Listed below are the outward shift of the neighbours and maximum shift of a host atom of 7 point defects in crystals that contain lanthanum, as calculated with PET-OMAD-S in UPET.

```
crystal  crystal structure                                      defect  mean outward shift of neighbours (Å)  max. shift of a host atom (Å)
LaScIr4              F-43m                La vacancy, cell of 23 atoms                                -0.180                           0.59
LaYAl6               P-6m2                La vacancy, cell of 47 atoms                                -0.242                           0.32
La5Sb3            P6_3/mcm  La vacancy (8-fold site), cell of 31 atoms                                 0.029                           0.25
LaGa3Cu               I4mm  Ga vacancy (5-fold site), cell of 24 atoms                                -0.130                           0.16
LaAg2          cubic Laves         Ag-on-La antisite, cell of 24 atoms                                -0.043                           0.15
LaLuTe6                  –         La vacancy, sheet, cell of 31 atoms                                -0.090                           0.13
La3InC               Pm-3m                 C vacancy, cell of 39 atoms                                 0.124                           0.12
```

In most cases, the maximum shift of a host atom is smaller where the outward shift of the neighbours is larger. One deviation is seen for the La vacancy in La5Sb3 compared with the La vacancy in LaLuTe6: the outward shift of the neighbours is larger for the La vacancy in La5Sb3 (0.029 Å) than for the La vacancy in LaLuTe6 (-0.090 Å), whereas the maximum shift of a host atom of the La vacancy in La5Sb3 (0.25 Å) is larger than that of the La vacancy in LaLuTe6 (0.13 Å). Values of the maximum shift of a host atom range from 0.12 Å for the C vacancy in La3InC to 0.59 Å for the La vacancy in LaScIr4.